## Density of states near the Fermi level, density and mean nearest-neighbour distance of crystals that contain gold: calculated values

For 10 crystals that contain gold, the density of states near the Fermi level, density and mean nearest-neighbour distance given here were obtained from calculations with PBEsol, performed in GPAW 26.7.0.

| crystal | DOS within 0.2 eV of the Fermi level (states/eV per atom) | density (g/cm³) | mean nearest-neighbour distance (Å) |
|---|---|---|---|
| InCuAu2 (P3m1) | 0.271 | 13.909 | 2.7187 |
| LiAu (I4_1/amd) | 0.315 | 10.604 | 2.7582 |
| Au2PbP2 (Cmcm) | 0.325 | 10.586 | 2.3942 |
| CuAuSb (P4/nmm) | 0.327 | 11.461 | 2.6140 |
| Al2Cu2Au3Pd2 (P3m1) | 0.344 | 12.254 | 2.5772 |
| GaAuSe2 (P-3m1) | 0.374 | 8.799 | 2.7031 |
| AgAu2Bi (F-43m) | 0.398 | 14.774 | 2.9604 |
| Au3Pd3Sn2 (Amm2) | 0.458 | 13.948 | 2.8099 |
| Ni3Cu2AuSn2 (Pm) | 0.525 | 11.025 | 2.5765 |
| TiAu4 (I4/m) | 0.701 | 16.596 | 2.8034 |

Of all the entries, AgAu2Bi shows the largest mean nearest-neighbour distance (2.9604 Å), while Au2PbP2 shows the smallest mean nearest-neighbour distance (2.3942 Å). As a rule, though with some deviations, the crystals whose mean nearest-neighbour distance is larger are also those whose density is higher. One deviation concerns LiAu and Al2Cu2Au3Pd2. The mean nearest-neighbour distance is larger for LiAu, at 2.7582 Å against 2.5772 Å, but the density of LiAu, 10.604 g/cm³, is lower than that of Al2Cu2Au3Pd2, 12.254 g/cm³. For InCuAu2 the mean nearest-neighbour distance is 2.7187 Å and for GaAuSe2 it is 2.7031 Å, almost the same value, while the density amounts to 13.909 g/cm³ for the former and 8.799 g/cm³ for the latter.